**Computed band gap, electron affinity, surface energy and ionisation energy of selected films that contain selenium**

For 11 films that contain selenium, the band gap, electron affinity, surface energy and ionisation energy given here were calculated with PBEsol, using VASP 6.6.1.

| crystal | crystal structure | film | band gap (eV) | electron affinity (eV) | surface energy (J/m²) | ionisation energy (eV) |
|---|---|---|---|---|---|---|
| Ag2SeO4(001) | Fddd | 9.4 Å | 0.589 | 5.71 | 0.35 | 6.29 |
| GeSe2(110) | I-42d | 12.2 Å | 1.419 | 4.65 | 0.51 | 6.06 |
| Zn2CdSe2S(11-20) | P3m1 | 4.0 Å | 2.285 | 3.57 | 0.34 | 5.85 |
| Cd5Se2S3(100) | I-4m2 | 6.3 Å | 1.532 | 4.15 | 0.42 | 5.68 |
| Mg2SeS(110) | P4/mmm | 13.3 Å | 2.231 | 3.19 | 0.41 | 5.42 |
| Zn3Te2Se(100) | Imm2 | 6.3 Å | 1.585 | 3.77 | 0.37 | 5.35 |
| MnZnSe2(11-20) | P3m1 | 6.1 Å | 0.399 | 4.63 | 0.42 | 5.03 |
| Hg6Te5Se(010) | Cm | 13.7 Å | 0.217 | 4.65 | 0.18 | 4.86 |
| Pb3SeS2(11-20) | P-3m1 | 4.2 Å | 1.658 | 3.15 | 0.27 | 4.81 |
| SnPb2Se3(11-20) | P-3m1 | 8.5 Å | 0.715 | 3.75 | 0.35 | 4.47 |
| ScTlSe2(11-20) | R-3m | 5.8 Å | 0.561 | 3.88 | 0.67 | 4.44 |

At 0.67 J/m², the surface energy of ScTlSe2(11-20) is the highest listed here. The lowest value, 0.18 J/m², is that of Hg6Te5Se(010). No clear connection between the electron affinity and the surface energy can be seen among these crystals.